Point defects in crystals that contain aluminium: substitution energy and distance to the site's neighbours

The table lists substitution energy and distance to the site's neighbours for 17 point defects in crystals that contain aluminium, calculated with SevenNet-l3i5 in SevenNet.

| crystal | crystal structure | defect | substitution energy (eV) | mean distance to neighbours (Å) |
|---|---|---|---|---|
| AlN | rock salt | Mg-doped, cell of 54 atoms | 1.08 | 2.0972 |
| InAlN2 | Cm | O-doped, +1% biaxial strain in the (10-10) plane, cell of 32 atoms | -2.21 | 2.1547 |
| ScAlBi2O6 | R-3 | Sn-doped, cell of 40 atoms | 0.36 | 2.3099 |
| AlCu2BS4 | I-4 | Zn-doped, cell of 32 atoms | 1.05 | 2.3241 |
| GaAlAs2 | R3m | Si-doped, cell of 28 atoms | 0.84 | 2.4220 |
| Al3GaAs3P | R3m | Zn-doped, cell of 32 atoms | 0.24 | 2.4404 |
| Al2CuIr | P6_3mc | Co-doped, cell of 32 atoms | 0.84 | 2.5642 |
| AlGa2InSb4 | Pmm2 | Ge-doped, cell of 32 atoms | 0.21 | 2.5884 |
| ZnAl2Se4 | I-4 | Cd-doped, cell of 35 atoms | 1.45 | 2.6480 |
| AlInAs2 | P-4m2 | Cd-doped, cell of 32 atoms | 0.17 | 2.6638 |
| AlIr | CsCl type | Au-doped, cell of 32 atoms | 1.67 | 2.6662 |
| GaAlP2 | R3m | Te-doped, +4.5% biaxial strain in the (0001) plane, cell of 28 atoms | 0.01 | 2.7091 |
| Al4In4SbAs7 | Pm | Se-doped, cell of 32 atoms | -0.44 | 2.7104 |
| VAl3 | I4/mmm | Si-doped, cell of 36 atoms | -0.12 | 2.7296 |
| AlCu | C2/m | Ga-doped, cell of 30 atoms | 0.16 | 2.7466 |
| TaNbAl6 | C2/m | Fe-doped, cell of 24 atoms | 1.11 | 2.7976 |
| TiAl3 | C2/m | Hf-doped, cell of 24 atoms | 0.29 | 2.9123 |

The highest substitution energy belongs to Au-doped AlIr (1.67 eV), the lowest to O-doped InAlN2 (-2.21 eV). Sorting by the distance to the site's neighbours leaves the substitution energy without a clear pattern. The 4 crystals that contain indium have a mean substitution energy of -0.57 eV, the others one of 0.69 eV.

All defects are neutral, and their energies are for atoms exchanged with the pure elements.